The table lists the maximum gap near the Fermi level and defect formation energy of 13 point defects in crystals that contain silicon, calculated with LDA in the unnamed code.

| crystal | crystal structure | defect | max. gap near the Fermi level (eV) | defect formation energy (eV) |
|---|---|---|---|---|
| HfSi2GeSn2N8 | Pm | N vacancy (site 1 of 8), cell of 27 atoms | 0.945 | 1.6 |
| Si3Ge3N8 | Imm2 | N vacancy (site 2 of 4), cell of 27 atoms | 1.397 | 3.6 |
| Hf2SiSnO8 | I-4m2 | Hf vacancy (4-fold site), cell of 23 atoms | 2.829 | 18.1 |
| SiSn3C4 | P-43m | C vacancy, cell of 31 atoms | 1.098 | 1.6 |
| Si5GeN8 | I-4 | Si vacancy (site 1 of 2), cell of 27 atoms | 2.806 | 11.1 |
| Li2SiO3 | Cmc2_1 | O interstitial, cell of 49 atoms | 4.067 | 1.6 |
| Si7SnC8 | F-43m | H interstitial, cell of 33 atoms | 1.149 | 2.4 |
| Si2Ge | Cm | Ge-on-Si antisite (site 2 of 8), cell of 24 atoms | 0.359 | 0.0 |
| Si7Ge8Sn | F-43m | Ge-on-Si antisite (site 1 of 2), cell of 32 atoms | 0.267 | 0.0 |
| SiO2 | P3_221 | Si vacancy, cell of 26 atoms | 4.218 | 7.8 |
| MgSiO3 | R-3 | H interstitial, cell of 41 atoms | 5.626 | 4.6 |
| SiGe2SnO8 | C2/m | Sn-on-Ge antisite, cell of 36 atoms | 2.342 | 0.6 |
| Si3SnC4 | P-43m | Sn-on-Si antisite, cell of 64 atoms | 1.641 | 2.4 |

For the majority of entries, a larger maximum gap near the Fermi level is accompanied by a higher defect formation energy. Comparing the O interstitial in Li2SiO3 with the N vacancy in Si3Ge3N8 gives a counterexample. The maximum gap near the Fermi level of the O interstitial in Li2SiO3 (4.067 eV) exceeds that of the N vacancy in Si3Ge3N8 (1.397 eV), while the defect formation energy of the O interstitial in Li2SiO3 (1.6 eV) is lower than that of the N vacancy in Si3Ge3N8 (3.6 eV). All defects are taken as neutral. Their energies are given for atoms exchanged with the pure elements.